## A comparison of point defects in crystals that contain indium by defect formation energy and gap between filled and empty levels

This table contains 9 point defects in crystals that contain indium together with their defect formation energy and gap between filled and empty levels. None of the values were taken from elsewhere, since I calculated all of them with PBEsol in VASP.

```
crystal    crystal structure                                                                                       defect  defect formation energy (eV)  gap between filled and empty levels (eV)
Sc2GaInO6                 R3                                            In-on-Sc antisite (site 1 of 2), cell of 40 atoms                           4.9                                      3.10
AlGaInP3                  C2                                            Ga-on-Al antisite (site 1 of 2), cell of 36 atoms                           0.4                                      1.42
NaInSe2                 R-3m                                                             H interstitial, cell of 29 atoms                           1.1                                      0.00
AlInO3                   R32                                                          Al-on-In antisite, cell of 40 atoms                          -3.4                                      2.45
AlGa2InP4               Amm2                                                          In-on-Al antisite, cell of 32 atoms                           0.7                                      1.16
ScAl2InO6                 R3                                                             F interstitial, cell of 41 atoms                           1.7                                      0.00
In4SbP3                P-43m                                                                 Sb vacancy, cell of 31 atoms                           2.1                                      0.00
GaIn2P3                I-4m2                   Ga-on-In antisite, −1% biaxial strain in the (001) plane, cell of 30 atoms                          -0.4                                      0.78
Al2In2PN3                 Pm  In vacancy (next to 2 N and 2 P), −2.4% biaxial strain in the (001) plane, cell of 31 atoms                          -1.2                                      0.03
```

If I only take the 3 crystals that contain oxygen, the mean gap between filled and empty levels is 1.85 eV. The other crystals give a mean of 0.56 eV. I also checked whether the gap between filled and empty levels depends on the defect formation energy, but the values in the table show no clear link.